### Crystals that contain copper: Young's modulus, longitudinal speed of sound and volume per atom

Below are the Young's modulus, longitudinal speed of sound and volume per atom of 11 crystals that contain copper, all computed with PBEsol using the unnamed code.

```json
[
  {"crystal": "Cu2HgSiTeSeS2 (Cm)", "Young's modulus (GPa)": 66, "longitudinal speed of sound (km/s)": 4.109, "volume per atom (Å³)": 21.6},
  {"crystal": "TiCuAg (P3m1)", "Young's modulus (GPa)": 83, "longitudinal speed of sound (km/s)": 4.519, "volume per atom (Å³)": 14.9},
  {"crystal": "TiAl2Cu (P-6m2)", "Young's modulus (GPa)": 183, "longitudinal speed of sound (km/s)": 6.803, "volume per atom (Å³)": 14.7},
  {"crystal": "Al3CuP2Se2 (P-4m2)", "Young's modulus (GPa)": 93, "longitudinal speed of sound (km/s)": 5.938, "volume per atom (Å³)": 20.9},
  {"crystal": "Cu3AgBr4 (P-43m)", "Young's modulus (GPa)": 24, "longitudinal speed of sound (km/s)": 3.331, "volume per atom (Å³)": 23.4},
  {"crystal": "CuIr2 (I4/mcm)", "Young's modulus (GPa)": 153, "longitudinal speed of sound (km/s)": 4.392, "volume per atom (Å³)": 13.4},
  {"crystal": "Ga2CuAgTe3Se (Pc)", "Young's modulus (GPa)": 54, "longitudinal speed of sound (km/s)": 3.677, "volume per atom (Å³)": 27.0},
  {"crystal": "Y4Cu4Se3SO4 (I4mm)", "Young's modulus (GPa)": 110, "longitudinal speed of sound (km/s)": 4.885, "volume per atom (Å³)": 15.5},
  {"crystal": "AlCuRu (I4mm)", "Young's modulus (GPa)": 180, "longitudinal speed of sound (km/s)": 5.808, "volume per atom (Å³)": 12.8},
  {"crystal": "Ga2CuAgTeSe3 (P1)", "Young's modulus (GPa)": 62, "longitudinal speed of sound (km/s)": 3.991, "volume per atom (Å³)": 24.1},
  {"crystal": "CuMo (P4/mmm)", "Young's modulus (GPa)": 175, "longitudinal speed of sound (km/s)": 5.575, "volume per atom (Å³)": 13.3}
]
```

A higher Young's modulus tends to go with a smaller volume per atom. TiAl2Cu goes against this: its Young's modulus is higher than that of CuMo (183 GPa against 175 GPa), yet its volume per atom is larger (14.7 Å³ against 13.3 Å³). Of all entries, Ga2CuAgTe3Se has the largest volume per atom (27.0 Å³) and AlCuRu the smallest volume per atom (12.8 Å³).